# Computed density of states near the Fermi level and volume per atom of crystals of three elements

We calculated density of states near the Fermi level and volume per atom for 7 crystals of three elements. The method was LDA and the program was CP2K. The results are collected in the table below.

| crystal | structure | DOS within 0.2 eV of the Fermi level (states/eV per atom) | volume per atom (Å³) |
|---|---|---|---|
| B4AsN3 | P3m1 | 0.15 | 7.3 |
| Co2MoB4 | Immm | 0.26 | 7.9 |
| CoBN2 | P-6m2 | 0.39 | 10.2 |
| MgNiP | half-Heusler | 0.50 | 14.0 |
| Ga2SbP | P4/mmm | 0.52 | 19.7 |
| TiMoS4 | Cm | 0.58 | 16.9 |
| Sc6VTe2 | P-62m | 0.75 | 21.1 |

The largest volume per atom in this set belongs to Sc6VTe2, and the smallest volume per atom belongs to B4AsN3. Their values are 21.1 Å³ and 7.3 Å³. For most crystals here, the density of states near the Fermi level and the volume per atom change in the same direction. A higher density of states near the Fermi level usually comes with a larger volume per atom. The tendency does not hold everywhere. Take TiMoS4 and Ga2SbP. The density of states near the Fermi level of TiMoS4 is 0.58 states/eV per atom and that of Ga2SbP is 0.52 states/eV per atom, so TiMoS4 has the higher density of states near the Fermi level. Even so, the volume per atom of TiMoS4 is smaller than that of Ga2SbP, 16.9 Å³ compared with 19.7 Å³. For the volume per atom, a mean of 8.5 Å³ holds for the 3 crystals that contain boron, and a mean of 17.9 Å³ for the others.

LDA usually gives volumes slightly smaller than measured ones. The densities are therefore slightly too high.